Calculated net spin moments per atom for crystals of space group C2/m that contain oxygen

The table gives calculated values of the net spin moments per atom for 12 crystals of space group C2/m that contain oxygen. The calculations were done in SIESTA 5.4.2 with LDA. Before these calculations, the crystal structures were relaxed with PBEsol, which is another method. The mean atomic mass does not come from the calculations, since it is fixed by the chemical formula.

| crystal | mean atomic mass (u) | net moment per atom (μB) |
|---|---|---|
| Li2V2MnFeO8 | 25.32 | 0.64 |
| CrCo2CuO4 | 37.18 | 0.51 |
| TaFePb2O6 | 74.72 | 0.49 |
| Li2VGaO4 | 24.82 | 0.25 |
| LiNiO2 | 24.41 | 0.25 |
| CrCo2Pd3O6 | 48.76 | 0.24 |
| Sr2RuSnO6 | 49.10 | 0.20 |
| BaMoP2O8 | 35.27 | 0.17 |
| Li3Co2NiO6 | 24.45 | 0.08 |
| FeAuO2 | 71.20 | 0.00 |
| Cu2As2O7 | 35.36 | 0.00 |
| CrPtO2 | 69.77 | 0.00 |

Knowing the mean atomic mass of a crystal here does not say much about its net spin moment per atom. Taking only the 3 crystals that contain iron, the mean net spin moment per atom comes out as 0.38 μB, compared with 0.19 μB for the remaining ones.